Below are the minimum direct gap and volume per atom for 14 crystals of space group I4_1/amd. All values are my own calculations, done with r2SCAN in VASP.

| crystal | minimum direct gap (eV) | volume per atom (Å³) |
|---|---|---|
| YVS4 | 0.96 | 24.10 |
| GeO2 | 3.65 | 10.47 |
| ScInN2 | 2.15 | 12.11 |
| YGaN2 | 2.09 | 12.44 |
| LuVS4 | 0.93 | 23.17 |
| AuF | 0.71 | 19.20 |
| LiLuO2 | 4.73 | 11.86 |
| SnO2 | 2.71 | 13.59 |
| ZnSnO2 | 0.27 | 13.36 |
| AuCl | 2.15 | 25.73 |
| HfSiS4 | 2.25 | 20.74 |
| CdFe2O4 | 1.05 | 11.83 |
| AuBr | 2.36 | 29.40 |
| MgHfN2 | 1.25 | 11.06 |

I get the largest minimum direct gap for LiLuO2, at 4.73 eV, and the smallest minimum direct gap for ZnSnO2, at 0.27 eV. In this set, knowing the volume per atom of a crystal tells me little about its minimum direct gap.

Down one group, with everything else fixed, the minimum direct gap goes up step by step: AuF 0.71 eV, AuCl 2.15 eV, AuBr 2.36 eV. For LiLuO2 I get a volume per atom of 11.86 Å³ and for CdFe2O4 one of 11.83 Å³, so nearly the same. Their minimum direct gaps, 4.73 eV and 1.05 eV, are clearly apart.